Using CHGNet 0.3.0 in the chgnet package, we computed the mean nearest-neighbour distance and surface energy of 15 films with (110) faces. The table summarizes these results.

| crystal | crystal structure | film | mean nearest-neighbour distance (Å) | surface energy (J/m²) |
|---|---|---|---|---|
| Co(110) | fcc | 6.1 Å | 2.3880 | 1.76 |
| Hf(110) | fcc | 14.0 Å | 3.0580 | 1.51 |
| ScN(110) | rock salt | 9.6 Å | 2.1333 | 1.50 |
| VMn2Si(110) | Heusler | 7.9 Å | 2.3601 | 1.39 |
| CoPt(110) | P4/mmm | 7.5 Å | 2.5326 | 1.28 |
| Fe(110) | bcc | 16.0 Å | 2.4553 | 1.16 |
| FeNiB2(110) | Amm2 | 6.2 Å | 1.9235 | 1.13 |
| MnGa(110) | P4/mmm | 9.6 Å | 2.6275 | 0.76 |
| GdVO4(110) | I4_1/amd | 7.7 Å | 1.8374 | 0.56 |
| MnPtSb(110) | half-Heusler | 8.8 Å | 2.6745 | 0.51 |
| GaP(110) | zinc blende | 11.7 Å | 2.3529 | 0.41 |
| MgV2O6(110) | C2/m | 9.8 Å | 1.7551 | 0.35 |
| CaHg(110) | CsCl type | 15.8 Å | 3.2644 | 0.33 |
| ScInN2(110) | P4/mmm | 6.8 Å | 2.2212 | 0.33 |
| CuBr(110) | zinc blende | 6.1 Å | 2.3771 | -0.04 |

We find no clear trend between the mean nearest-neighbour distance and the surface energy.